### Shear modulus, birefringence and Poisson's ratio of crystals that contain silver

Unnamed-code calculations at the r2SCAN level supplied the shear modulus, birefringence and Poisson's ratio of the 6 crystals that contain silver collected here.

| crystal | shear modulus (GPa) | birefringence, extraordinary less ordinary index | Poisson's ratio |
|---|---|---|---|
| AlAgS2 (P3m1) | 34.3 | 0.193 | 0.32 |
| Ag4Br3Cl (P-43m) | 2.0 | 0.000 | 0.47 |
| AgBr (zinc blende) | 2.4 | 0.000 | 0.46 |
| AgBr (rock salt) | 10.1 | 0.000 | 0.40 |
| TaAgO3 (R-3c) | 79.8 | -0.003 | 0.32 |
| Mg2GaAgSe4 (I-42m) | 17.7 | -0.060 | 0.35 |

At the top stands AlAgS2, whose birefringence of 0.193 is the highest in the table. At the other end lies Mg2GaAgSe4, at -0.060. No clear link between birefringence and shear modulus emerges from these rows.